Density, effective electron mass, mean nearest-neighbour distance and band gap in crystals that contain rubidium

Below are density, effective electron mass, mean nearest-neighbour distance and band gap for 12 crystals that contain rubidium. The values come from rev-vdW-DF2 calculations run in CP2K 2026.2.

```
crystal,density (g/cm³),electron mass (mₑ),mean nearest-neighbour distance (Å),band gap (eV)
CsRbCd2Br6 (Fm-3m),4.5,0.142,2.9997,0.630
RbCdBr3 (cubic perovskite),4.3,0.145,2.9897,0.656
RbAuH2S2 (Pm),4.6,0.237,1.8223,0.970
Rb4HgP2 (R-3m),3.6,0.261,3.0128,0.624
RbLi3I4 (Pm-3m),3.6,0.299,3.2782,3.164
RbI (rock salt),3.6,0.313,3.6714,3.592
Rb3LiI4 (Pm-3m),3.5,0.351,3.5727,3.005
Rb2O (antifluorite),4.0,0.352,2.9402,1.375
Rb2Sr2I3Cl3 (Pmmm),3.2,0.381,3.1831,3.340
Rb2Ca2BrCl5 (Cmmm),2.7,0.405,2.8941,4.532
CsRbPdBr5F (Imm2),4.4,0.592,2.6511,0.409
CsRbYTlCl6 (F-43m),3.3,0.699,2.9337,3.955
```

- The band gap ranges from 0.409 eV for CsRbPdBr5F to 4.532 eV for Rb2Ca2BrCl5.
- The table shows a tendency: a higher density goes mostly with a smaller band gap.
- RbAuH2S2 and Rb4HgP2 go against this. RbAuH2S2 has the higher density (4.6 g/cm³ against 3.6 g/cm³), yet its band gap is larger: 0.970 eV against 0.624 eV.
- Also against the tendency: RbI has a higher density than Rb3LiI4 (3.6 g/cm³ and 3.5 g/cm³), while its band gap is larger (3.592 eV and 3.005 eV).
- Split the table into the 3 crystals that contain chlorine and the rest. The mean band gap is 3.942 eV in the first group and 1.603 eV in the second.